## Table of distance to the site's neighbours, substitution energy and change in volume per atom for phosphorus-doped crystals that contain sulfur

The table lists 9 phosphorus-doped crystals that contain sulfur. For each, it gives the distance to the site's neighbours, substitution energy and change in volume per atom. The values were calculated with PBE in the unnamed plane-wave code.

| crystal | crystal structure | defect | mean distance to neighbours (Å) | substitution energy (eV) | change in volume (%) |
|---|---|---|---|---|---|
| Cu2S | Cmcm | P-doped, cell of 24 atoms | 2.237 | 0.5 | -0.1 |
| ZnS | R3m | P-doped, cell of 30 atoms | 2.326 | 2.3 | 0.1 |
| Zn6SeS5 | Cm | P-doped, cell of 24 atoms | 2.328 | 2.2 | 0.1 |
| MgZnCd2S2O2 | Amm2 | P-doped, cell of 32 atoms | 2.334 | 2.5 | 0.4 |
| ZnCdSeS | Pmm2 | P-doped, cell of 32 atoms | 2.424 | 2.1 | 0.0 |
| MgZn2Cd2S5 | R3m | P-doped, cell of 40 atoms | 2.468 | 3.1 | 0.5 |
| Hg2TeS | P-4m2 | P-doped, −0.5% biaxial strain in the (001) plane, cell of 32 atoms | 2.505 | 0.9 | -0.3 |
| CdHgTeS | P-4m2 | P-doped, cell of 32 atoms | 2.519 | 1.3 | -0.5 |
| Cd3Hg2Se2S3 | R3m | P-doped, cell of 40 atoms | 2.522 | 2.1 | -0.1 |

The largest change in volume per atom belonged to P-doped MgZn2Cd2S5. It came to 0.5 %. The smallest belonged to P-doped CdHgTeS, at -0.5 %. We saw a tendency in the table. Where the substitution energy was higher, the change in volume per atom was mostly larger too.

P-doped CdHgTeS went against this. Its substitution energy was higher than that of P-doped Cu2S (1.3 eV against 0.5 eV). Yet its change in volume per atom was smaller: -0.5 % against -0.1 %. Among the crystals that contain zinc, 5 in all, the change in volume per atom averaged 0.2 %. The remaining crystals averaged -0.2 %. We treated neutral defects only. The energies refer to exchange of atoms with the pure elements.